**Calculated volume per atom, minimum optical phonon frequency and density of crystals of four elements**

Here you find 9 crystals of four elements with their volume per atom, minimum optical phonon frequency and density, all calculated with SevenNet-0 using SevenNet 0.13.0.

\begin{tabular}{lrrr}
\hline
crystal & volume per atom (Å³) & min. optical phonon at Γ (cm⁻¹) & density (g/cm³) \\
\hline
NaLaZr2O6 (Imm2) & 13.9 & -41.2 & 5.2 \\
ZrPtRuSi2 (I-4m2) & 15.9 & 78.5 & 9.3 \\
Nb4BTe2C (P-3m1) & 16.8 & -238.0 & 8.0 \\
LaYZnO4 (I4mm) & 13.5 & -135.6 & 6.3 \\
KGaSO (Pmm2) & 21.2 & 60.2 & 3.1 \\
Co2Ni2RuSi10 (R-3m) & 13.5 & 41.9 & 5.1 \\
TaNbV2O8 (C222) & 12.9 & 65.5 & 5.4 \\
NaNb2HO6 (R3) & 12.4 & -1548.6 & 4.1 \\
Y2Sc3InN6 (Cm) & 12.9 & 108.6 & 5.5 \\
\hline
\end{tabular}

Among these crystals, knowing the minimum optical phonon frequency tells me little about the density.

The table lists the phonon frequencies. Where one of them is negative, the frequency is in fact imaginary, which shows that this form of the structure is not stable.